**Progress table: change in volume per atom and distance to the site's neighbours of point defects in crystals that contain silicon**

So far I have finished 14 point defects in crystals that contain silicon. The table shows their change in volume per atom and distance to the site's neighbours, all calculated with PBEsol in the unnamed plane-wave code.

| crystal | crystal structure | defect | change in volume (%) | mean distance to neighbours (Å) |
|---|---|---|---|---|
| CeCo2Si2 | I4/mmm | Y-doped, cell of 25 atoms | −0.59 | 3.0568 |
| Mg2Si | antifluorite | Ag-doped, cell of 48 atoms | −0.54 | 2.7473 |
| SiGe | Cm | 8.33% Bi | 3.15 | 2.6746 |
| SiSn | zinc blende | Sb-doped, cell of 32 atoms | 0.67 | 2.6332 |
| CoSi | CsCl type | 12.5% In | 9.31 | 2.6145 |
| CrSi2 | I4/mmm | V-doped, cell of 27 atoms | 0.79 | 2.5002 |
| CePd2Si2 | I4/mmm | Al-doped, −1.6% biaxial strain in the (001) plane, cell of 25 atoms | 0.68 | 2.4655 |
| SiGe13 | R3m | 7.69% Ga | 0.11 | 2.4575 |
| Si5Ge3 | R3m | 20% As | 2.88 | 2.4346 |
| Si7Ge4C | Cm | 8.33% Ga | −0.14 | 2.3602 |
| Si9Ge | R3m | P-doped, cell of 40 atoms | −0.66 | 2.3456 |
| SiC | R3m | 4.76% Bi | 3.10 | 2.1999 |
| Si11Pb | P3m1 | B-doped, cell of 48 atoms | −1.74 | 2.1037 |
| Si2Ge3SnN8 | R3m | Al-doped, cell of 28 atoms | 1.13 | 2.0113 |

Of the crystals in the table, CoSi with 12.5% In has the largest change in volume per atom (9.31 %) and B-doped Si11Pb the smallest change in volume per atom (−1.74 %). I looked for a trend between change in volume per atom and distance to the site's neighbours but found none that is clear in these data.